### Electron affinity and band gap for a set of films with (11-20) faces

For 13 films with (11-20) faces, the electron affinity and band gap were calculated with HSE06@PBE, using GPAW 26.7.0, and are collected in the table that follows. The crystal structures used here had previously been relaxed with PBEsol.

| crystal | crystal structure | film | electron affinity (eV) | band gap (eV) |
|---|---|---|---|---|
| AlBP2(11-20) | P3m1 | 3.5 Å | 4.103 | 1.91 |
| CdS(11-20) | wurtzite | 10.3 Å | 4.046 | 2.67 |
| AlInP2(11-20) | P3m1 | 14.0 Å | 3.764 | 1.97 |
| MgCdSe2(11-20) | P3m1 | 6.4 Å | 3.485 | 3.02 |
| ZnGaPS(11-20) | R3m | 7.6 Å | 3.435 | 2.85 |
| LiSbTe2(11-20) | P-3m1 | 4.3 Å | 3.373 | 1.44 |
| MgZnSe2(11-20) | – | 10 Å, Se at the surface | 3.345 | 3.27 |
| MgSiN2(11-20) | R3m | 6.2 Å | 2.864 | 2.98 |
| AlBN2(11-20) | P3m1 | 5.7 Å | 2.400 | 3.55 |
| BaZrS3(11-20) | P3m1 | 8.9 Å | 2.256 | 2.69 |
| BN(11-20) | wurtzite | 12.7 Å | 2.089 | 5.44 |
| Y2O3(11-20) | P-3m1 | 5.5 Å | 1.406 | 3.65 |
| KYF4(11-20) | R-3m | 4.0 Å | 1.010 | 8.61 |

The largest band gap in the table belongs to KYF4(11-20) (8.61 eV), the smallest to LiSbTe2(11-20) (1.44 eV). A larger band gap is generally accompanied by a smaller electron affinity in this table.

The tendency does not hold in every case. Compare CdS(11-20) and LiSbTe2(11-20): the former has the larger band gap (2.67 eV against 1.44 eV), but its electron affinity is larger (4.046 eV against 3.373 eV). The band gap hardly distinguishes CdS(11-20) (2.67 eV) from BaZrS3(11-20) (2.69 eV). The electron affinity, however, does: 4.046 eV for CdS(11-20), 2.256 eV for BaZrS3(11-20).